**Mean nearest-neighbour distance and surface energy for a set of films with (100) faces**

The table below gives the calculated mean nearest-neighbour distance and surface energy of 13 films with (100) faces, obtained with PET-OMat-S in UPET.

| crystal | crystal structure | film | mean nearest-neighbour distance (Å) | surface energy (J/m²) |
|---|---|---|---|---|
| SiGeN2O(100) | P2_1 | 9.7 Å | 1.6910 | 1.67 |
| TaCrO4(100) | Cmmm | 13.0 Å | 1.9310 | 1.82 |
| TiFeB2(100) | Pmn2_1 | 6.0 Å | 1.9632 | 3.01 |
| NiPtSiGe(100) | Pmn2_1 | 10.7 Å | 2.3658 | 1.33 |
| Ga5SbAs4(100) | Imm2 | 4.1 Å | 2.4533 | 0.41 |
| TaW2Si6(100) | C2/m | 4.0 Å | 2.4569 | 1.98 |
| BaNi2As2(100) | I4/mmm | 8.3 Å | 2.5183 | 0.53 |
| TiMoSi3Ge(100) | C2 | 4.1 Å | 2.5365 | 1.54 |
| RuMo(100) | C2 | 10.5 Å | 2.5841 | 2.60 |
| Al2GaPtRu2(100) | Cmmm | 6.4 Å | 2.5911 | 1.84 |
| Zr2Si3Ge(100) | C2 | 9.0 Å | 2.6126 | 1.50 |
| HfTi3(100) | Imm2 | 4.5 Å | 2.7474 | 1.70 |
| Pb6SeS5(100) | C2/m | 12.6 Å | 2.7894 | 0.29 |

The highest surface energy belongs to TiFeB2(100) (3.01 J/m²), the lowest surface energy to Pb6SeS5(100) (0.29 J/m²). Knowing the mean nearest-neighbour distance of a crystal here says little about its surface energy. For HfTi3(100) and Pb6SeS5(100) the mean nearest-neighbour distance is almost equal (2.7474 Å, 2.7894 Å), whereas the surface energy is 1.70 J/m² for one and 0.29 J/m² for the other.